### Crystals of space group P4/mmm that contain oxygen: longitudinal speed of sound, Debye temperature and band gap

This data set contains 14 crystals of space group P4/mmm that contain oxygen. For each, VASP 6.6.1 with PBEsol provides the calculated longitudinal speed of sound, Debye temperature and band gap.

| crystal | longitudinal speed of sound (km/s) | elastic Debye temperature (K) | band gap (eV) |
|---|---|---|---|
| CaFeO2 | 7.164 | 623.23 | 0.00 |
| BaCdO2 | 4.617 | 311.08 | 0.00 |
| ZnCdO2 | 5.576 | 398.23 | 0.00 |
| ZnCdCu2O4 | 5.664 | 378.66 | 0.00 |
| SrTiAl2O6 | 8.741 | 793.92 | 0.38 |
| NaCuO | 5.340 | 418.14 | 0.41 |
| CsLiNb2O6 | 7.707 | 611.94 | 1.39 |
| SrMgO2 | 6.996 | 568.78 | 1.81 |
| NaLaTi2O6 | 8.004 | 650.62 | 1.93 |
| Ba4ZrHf2TiO12 | 6.536 | 523.27 | 2.39 |
| Mg3ZnO4 | 8.413 | 777.61 | 2.55 |
| NaLaZr2O6 | 7.144 | 530.18 | 3.10 |
| CaMgO2 | 8.674 | 759.12 | 3.23 |
| NaLaHf2O6 | 6.257 | 475.69 | 3.54 |

The Debye temperature ranges from 311.08 K for BaCdO2 to 793.92 K for SrTiAl2O6. The data show a tendency for the longitudinal speed of sound to follow the Debye temperature, so crystals with a higher Debye temperature mostly show a higher longitudinal speed of sound. Compare NaCuO with ZnCdCu2O4: NaCuO has a higher Debye temperature (418.14 K against 378.66 K), and still its longitudinal speed of sound is lower (5.340 km/s against 5.664 km/s).

These results describe crystals that may or may not be made in practice, and some of them exist only on paper.